# Crystals that contain vanadium: densities of states near the Fermi level

Using FLEUR MaX-R8.1 at the LDA level, we obtain the densities of states near the Fermi level for 9 crystals that contain vanadium. The table below summarizes them. The crystal structures used here come from an earlier relaxation with r2SCAN. The mean atomic mass does not come from the calculations. It follows directly from the formula.

| crystal | structure | DOS within 0.2 eV of the Fermi level (states/eV per atom) | mean atomic mass (u) |
|---|---|---|---|
| V3WSi2Ge2 | Pm | 0.65 | 67 |
| V3Pt | Cu3Au type | 1.56 | 87 |
| V4CN3 | P3m1 | 0.76 | 32 |
| VMoN2 | P-3m1 | 0.48 | 44 |
| V3Au | Cu3Au type | 1.68 | 87 |
| V3Ga2WC2 | P3m1 | 0.58 | 63 |
| TiVSi4 | F222 | 0.33 | 35 |
| V7Pt | Im-3m | 0.96 | 69 |
| TiVC | P4/nmm | 0.81 | 37 |

For the density of states near the Fermi level, V3Au marks the upper end of the table at 1.68 states/eV per atom, and TiVSi4 marks the lower end at 0.33 states/eV per atom. The density of states near the Fermi level and the mean atomic mass largely move together: where the density of states near the Fermi level is higher, the mean atomic mass is usually higher too. One exception concerns V4CN3 and VMoN2: V4CN3 has the higher density of states near the Fermi level, 0.76 states/eV per atom compared with 0.48 states/eV per atom, but its mean atomic mass, 32 u, is lower than the 44 u of VMoN2.